Calculated electron affinity, ionisation energy and minimum direct gap for films that contain gallium

This entry holds the electron affinity, ionisation energy and minimum direct gap of 10 films that contain gallium, as calculated with HSE06@PBE in GPAW 26.7.0. The crystal structures had been relaxed with PBE before these calculations.

```
crystal,crystal structure,film,electron affinity (eV),ionisation energy (eV),minimum direct gap (eV)
Li2AlGaO4(010),C2/m,7.2 Å,2.93,7.161,4.230
CaGaGeH(11-20),P3m1,4.2 Å,3.18,4.185,1.702
Al3GaO6(100),–,"12 Å, Ga at the surface",3.19,8.481,5.401
AlGa2As3(100),Imm2,4.1 Å,3.32,5.783,2.522
GaP(11-20),–,"8 Å, P at the surface",3.54,5.975,2.649
GaInAsP(11-20),P3m1,8.3 Å,3.66,5.629,1.964
Al5Ga3In2N10(11-20),–,"8 Å, In at the surface",3.69,6.016,2.424
Ga5InAs3P3(10-10),P31m,18.1 Å,3.73,5.318,1.588
AlGa3AsP3(010),Cm,9.8 Å,4.10,5.752,2.056
AlGaInN3(11-20),P3m1,4.9 Å,4.29,5.977,1.726
```

The largest minimum direct gap in the table belongs to Al3GaO6(100) (5.401 eV), the smallest to Ga5InAs3P3(10-10) (1.588 eV). In most pairs of crystals, the one with the higher ionisation energy also has the larger minimum direct gap. Compare Al5Ga3In2N10(11-20) and GaP(11-20): ionisation energy 6.016 eV and 5.975 eV, minimum direct gap 2.424 eV and 2.649 eV. Here the crystal with the higher ionisation energy has the smaller minimum direct gap, against the trend. The 4 crystals that contain indium have a mean minimum direct gap of 1.925 eV, the others one of 3.093 eV.